Effective hole mass, minimum direct gap and effective electron mass for crystals of three elements

For 7 crystals of three elements, effective hole mass, minimum direct gap and effective electron mass were calculated with PBE, using FLEUR. Structures had been relaxed with PBEsol before these calculations. The mean atomic mass is not a calculated result. It follows from the formula.

| crystal | structure | hole mass (mₑ) | minimum direct gap (eV) | mean atomic mass (u) | electron mass (mₑ) |
|---|---|---|---|---|---|
| In3AsP2 | I-4m2 | 0.068 | 0.3 | 80.2 | 0.025 |
| CuSbS2 | P3m1 | 0.440 | 0.4 | 62.4 | 0.196 |
| ZnHgS2 | P-4m2 | 0.190 | 0.6 | 82.5 | 0.081 |
| Zr2SN2 | P6_3/mmc | 0.461 | 1.6 | 48.5 | 0.429 |
| Al3As2P | P3m1 | 0.276 | 2.2 | 43.6 | 0.324 |
| SiSnC2 | R3m | 0.407 | 2.2 | 42.7 | 0.318 |
| ScAl3N4 | P3m1 | 1.362 | 3.1 | 22.7 | 0.934 |

A larger effective electron mass is mostly found in crystals whose effective hole mass is larger. CuSbS2 does not fit this trend. Its effective hole mass is larger than that of Al3As2P (0.440 mₑ against 0.276 mₑ), yet its effective electron mass is smaller (0.196 mₑ against 0.324 mₑ).